This table collects calculated formation energy and lattice parameter a for 7 crystals with the cubic perovskite structure. The method throughout is MACE-MPA-0, and the program is MACE.

```json
[
  {"crystal": "CsTlCl3", "formation energy (eV/atom)": -1.42, "a (Å)": 5.6054},
  {"crystal": "CsInCl3", "formation energy (eV/atom)": -1.54, "a (Å)": 5.4844},
  {"crystal": "CsGaCl3", "formation energy (eV/atom)": -1.48, "a (Å)": 5.2302},
  {"crystal": "LaAgO3", "formation energy (eV/atom)": -1.62, "a (Å)": 4.0892},
  {"crystal": "ScBiO3", "formation energy (eV/atom)": -2.19, "a (Å)": 4.0865},
  {"crystal": "MgNbO3", "formation energy (eV/atom)": -2.21, "a (Å)": 4.0129},
  {"crystal": "ScAgO3", "formation energy (eV/atom)": -0.86, "a (Å)": 4.0064}
]
```

The largest lattice parameter a in the table belongs to CsTlCl3 (5.6054 Å). The smallest lattice parameter a belongs to ScAgO3 (4.0064 Å). For these crystals the lattice parameter a and the formation energy appear unrelated, at least in any way that is clear from the table.

The 3 crystals that contain chlorine have a mean lattice parameter a of 5.4400 Å. For the others the mean is 4.0488 Å. Consider CsGaCl3 5.2302 Å, CsInCl3 5.4844 Å, CsTlCl3 5.6054 Å. Here one element moves down its group while the rest stay the same, and the lattice parameter a increases each time. MgNbO3 and ScAgO3 have nearly the same lattice parameter a (4.0129 Å and 4.0064 Å), but clearly different formation energies: −2.21 eV/atom and −0.86 eV/atom.